# Computed gap between filled and empty levels and distance to the site's neighbours of point defects in crystals that contain oxygen

Tabulated are calculated gap between filled and empty levels and distance to the site's neighbours (PBEsol, the unnamed code) for 9 point defects in crystals that contain oxygen.

| crystal | crystal structure | defect | gap between filled and empty levels (eV) | mean distance to neighbours (Å) |
|---|---|---|---|---|
| V2Mn2O7 | C2/m | Ru-doped, cell of 33 atoms | 0.00 | 1.848 |
| Ti3Pb2O8 | C2/m | Sb-doped, cell of 26 atoms | 0.00 | 2.010 |
| Mg2Zn3CdO6 | P3m1 | 8.33% Ga | 0.00 | 2.049 |
| Ta2NiO6 | P4_2/mnm | Fe-doped, cell of 36 atoms | 0.00 | 2.071 |
| CaGa2O4 | spinel | Cd-doped, cell of 28 atoms | 2.48 | 2.134 |
| MgCoGeO4 | Imma | Na-doped, cell of 28 atoms | 0.00 | 2.180 |
| SnO2 | rutile | 3.12% Se | 0.44 | 2.454 |
| LiNbO3 | R-3 | K-doped, cell of 40 atoms | 3.96 | 2.466 |
| LuYO2F2 | R3m | Cl-doped, cell of 24 atoms | 5.07 | 2.863 |

Gap between filled and empty levels and distance to the site's neighbours tend to increase together across the table. Cd-doped CaGa2O4 and Na-doped MgCoGeO4 run against this trend. The gap between filled and empty levels of Cd-doped CaGa2O4 is larger (2.48 eV against 0.00 eV), but its distance to the site's neighbours is smaller (2.134 Å against 2.180 Å). The distance to the site's neighbours ranges from 1.848 Å for Ru-doped V2Mn2O7 to 2.863 Å for Cl-doped LuYO2F2.